**Computed electron affinity, band gap and ionisation energy for a set of films that contain tin**

The table below lists the electron affinity, band gap and ionisation energy of 15 films that contain tin. All values were calculated with LDA in VASP. Before these calculations, the structures were relaxed with PBE.

| crystal | crystal structure | film | electron affinity (eV) | band gap (eV) | ionisation energy (eV) |
|---|---|---|---|---|---|
| SnSiO4(110) | C222_1 | 15.8 Å | 6.174 | 2.406 | 8.580 |
| SiGe2Sn(001) | C2/m | 7.1 Å, H-capped | 3.933 | 0.890 | 4.823 |
| Ge2SnTe3(010) | Cm | 4.3 Å | 4.282 | 0.578 | 4.860 |
| GeSn3(11-20) | P3m1 | 4.5 Å, H-capped | 3.372 | 2.086 | 5.458 |
| Rb2SnBr6(111) | Fm-3m | 6.4 Å | 5.037 | 1.589 | 6.626 |
| Ba2Sn(010) | Pnma | 11.4 Å | 2.474 | 0.182 | 2.656 |
| Si4GeSn(010) | Imm2 | 8.1 Å, H-capped | 3.817 | 0.801 | 4.618 |
| Cs2SnI6(111) | Fm-3m | 13.9 Å | 5.562 | 0.353 | 5.915 |
| SnS(110) | Pnma | 3.8 Å | 4.545 | 0.933 | 5.479 |
| GeSnH(110) | – | 9 Å, H-capped, H at the surface | 4.194 | 0.465 | 4.659 |
| Si2Sn(11-20) | P-3m1 | 8.3 Å, H-capped | 3.686 | 1.163 | 4.849 |
| Si3Sn(11-20) | R3m | 12.2 Å, H-capped | 3.842 | 0.816 | 4.658 |
| MgSn2O3(010) | P2_1/m | 8.0 Å | 3.542 | 1.397 | 4.939 |
| ZnSnO3(0001) | R-3 | 19.1 Å | 5.753 | 1.507 | 7.260 |
| SiGeSn(010) | Cm | 8.4 Å, H-capped | 3.722 | 1.049 | 4.771 |

The band gap ranges from 0.182 eV for Ba2Sn(010) to 2.406 eV for SnSiO4(110). The ionisation energy and the band gap mostly move in the same direction. A crystal with a higher ionisation energy usually also has a larger band gap. Comparing Cs2SnI6(111) with SiGeSn(010) shows an exception. The ionisation energy of Cs2SnI6(111) is higher (5.915 eV against 4.771 eV), while its band gap is smaller (0.353 eV against 1.049 eV). Taking the 3 crystals that contain oxygen as one group, their mean band gap is 1.770 eV. The remaining crystals have a mean of 0.909 eV. The ionisation energy of GeSn3(11-20) (5.458 eV) is close to that of SnS(110) (5.479 eV), but the band gap is clearly different, at 2.086 eV against 0.933 eV.